**Table of mean nearest-neighbour distance and surface energy, films with (110) faces**

Calculations with MACE-MPA-0 in MACE gave the mean nearest-neighbour distance and surface energy shown here. The set covers 14 films with (110) faces.

```
crystal	crystal structure	film	mean nearest-neighbour distance (Å)	surface energy (J/m²)
MnAlAu2(110)	Heusler	6.7 Å	2.756	0.85
Sr2SnBiP2(110)	P4mm	6.3 Å	2.723	0.35
FeCoPt2(110)	Pmmm	6.5 Å	2.621	1.74
HfNiSn(110)	half-Heusler	6.5 Å	2.606	1.63
AlRu(110)	CsCl type	12.5 Å	2.591	2.29
HfTiSi2Ge2(110)	F222	8.7 Å	2.580	1.82
In2AsP(110)	I-42d	6.3 Å	2.567	0.53
TaVWSi6(110)	I4mm	4.5 Å	2.520	1.70
FeW3(110)	Fm-3m	4.4 Å	2.508	2.73
Co3Pd2(110)	I4/mmm	7.4 Å	2.430	1.79
CoSi(110)	CsCl type	11.7 Å	2.347	1.13
NiSi2(110)	fluorite	5.8 Å	2.322	1.21
LaSO(110)	Cmce	8.0 Å	2.206	0.87
ZrHfN2(110)	P4/mmm	4.6 Å	2.166	1.35
```

The mean nearest-neighbour distance spans from 2.166 Å for ZrHfN2(110) to 2.756 Å for MnAlAu2(110). Sorting by surface energy does not sort the mean nearest-neighbour distance in any clear way.